# Ionisation energy, electron affinity, surface energy and band gap across a set of films that contain zirconium

Each row of the table is one of 12 films that contain zirconium, and the columns give the ionisation energy, electron affinity, surface energy and band gap. These numbers were not measured but calculated, with PBE in VASP.

```
crystal          crystal structure    film  ionisation energy (eV)  electron affinity (eV)  surface energy (J/m²)  band gap (eV)
ZrWN2O2(010)                    Pc  10.2 Å                   7.086                    4.97                    0.2           2.12
ZrGeO4(100)                  I-4m2   3.9 Å                   7.701                    4.54                    0.7           3.16
ZrSO(100)                   P4/nmm   3.6 Å                   6.415                    4.36                    0.3           2.05
ZrTiN2O(010)                    Cc   8.1 Å                   5.710                    3.95                    1.2           1.76
ZrO2(100)                 P4_2/mnm   9.8 Å                   7.541                    3.63                    1.0           3.91
Ce2ZrO6(10-10)               P-3m1  13.2 Å                   5.373                    3.62                    1.1           1.75
ZrTiPb2O6(010)                Amm2   4.0 Å                   4.916                    3.41                    0.9           1.50
ZrSiO4(100)                  I-4m2   5.6 Å                   5.863                    2.70                    0.6           3.17
ZrHfO4(100)                   Pmmn   3.6 Å                   6.213                    2.53                    0.8           3.68
MgZrN2(11-20)                 R-3m   6.4 Å                   3.994                    2.31                    2.2           1.69
SrZrTiPbO6(100)                I-4   5.7 Å                   4.963                    1.73                    0.7           3.23
ZrTiO4(001)                   P2_1  15.4 Å                   4.249                    1.62                    2.1           2.63
```

The electron affinity and the ionisation energy tend to go together here. In most cases, a crystal whose electron affinity is larger also has an ionisation energy that is higher, although there can be exceptions. One exception is given by Ce2ZrO6(10-10) and ZrHfO4(100), with values of electron affinity of 3.62 eV and 2.53 eV and values of ionisation energy of 5.373 eV and 6.213 eV. Here the crystal with the larger electron affinity, Ce2ZrO6(10-10), has the lower ionisation energy. We find another exception in ZrSO(100) and ZrO2(100). Although the electron affinity is larger for ZrSO(100) (4.36 eV) than for ZrO2(100) (3.63 eV), the ionisation energy of ZrSO(100), 6.415 eV, is lower than that of ZrO2(100), which is 7.541 eV.